Calculated work function and net spin moment per atom for a set of films with (100) faces

The following table reports calculated values of the work function and net spin moment per atom for 14 films with (100) faces, obtained at the r2SCAN level in VASP 6.6.1. The geometries entering these calculations stem from an earlier relaxation with PBE.

```
crystal,crystal structure,film,work function (eV),net moment per atom (μB)
Ni3Pd2(100),C2/m,7.4 Å,4.7,0.673
Fe2As(100),P4/nmm,7.3 Å,4.7,1.879
Co2Cu4Ag(100),C2/m,5.3 Å,4.6,0.571
Al2CoCuRu2(100),Cmmm,4.1 Å,4.5,0.588
VAl3(100),I4/mmm,3.8 Å,4.5,0.502
Co3Ag(100),I4/mmm,5.5 Å,4.4,1.468
Fe2Ni2Pd(100),–,"7 Å, Pd at the surface",4.4,1.568
CeAsS(100),P4/nmm,5.9 Å,4.2,0.155
MnFeNi2(100),I-4m2,3.6 Å,4.0,2.270
YMnAs2(100),P4/nmm,7.7 Å,4.0,0.645
FeNi2(100),I4/mmm,3.8 Å,4.0,1.566
PrAg2Si2(100),I4/mmm,4.2 Å,3.8,0.470
CaTiBePb2(100),P4/nmm,6.7 Å,3.8,0.073
SrFe2As2(100),I4/mmm,6.0 Å,3.7,1.095
```

Of the crystals in the table, MnFeNi2(100) has the largest net spin moment per atom, at 2.270 μB, while CaTiBePb2(100) has the smallest, at 0.073 μB. No consistent connection between the work function and the net spin moment per atom emerges from these data.